## Computed shear modulus, bulk modulus and minimum optical phonon frequency of crystals of four elements

For 12 crystals of four elements, the shear modulus, bulk modulus and minimum optical phonon frequency were calculated with rev-vdW-DF2 in CP2K. The results are given below.

```
crystal      structure  shear modulus (GPa)  bulk modulus (GPa)  min. optical phonon at Γ (cm⁻¹)
Rb2Ge2I3Cl3       Pmmm                   12                23.0                             -148
PtSnSe2S2         P2/m                   25                40.1                               92
K2CuAsCl6        Fm-3m                   15                37.4                              -49
ScGeBiTe4          R3m                   23                36.3                               32
Ag2PbPI           P3m1                   15                39.0                               40
LiCSN              R3m                    5                17.2                               95
Ag2PbBiI          P3m1                    6                29.5                               20
TiPtSe2S2         P2/m                   22                38.4                             -196
PtSnSe3S          C2/m                   24                39.2                               30
HfSnTe2S2         Imma                   17                33.2                               34
YAl2InN4         P-42m                   55               147.3                              133
NbMoSe3S          P3m1                   27                49.8                               23
```

At 147.3 GPa, the bulk modulus of YAl2InN4 is the highest in the set. The bulk modulus of LiCSN, 17.2 GPa, is the lowest. In general, a higher shear modulus goes with a higher bulk modulus in this table. One exception is ScGeBiTe4 compared with Ag2PbPI. Its shear modulus of 23 GPa exceeds the 15 GPa of Ag2PbPI, while its bulk modulus of 36.3 GPa is lower than the 39.0 GPa of Ag2PbPI. The table reports imaginary phonon frequencies as negative values. A structure with one or more of these is not stable in this form.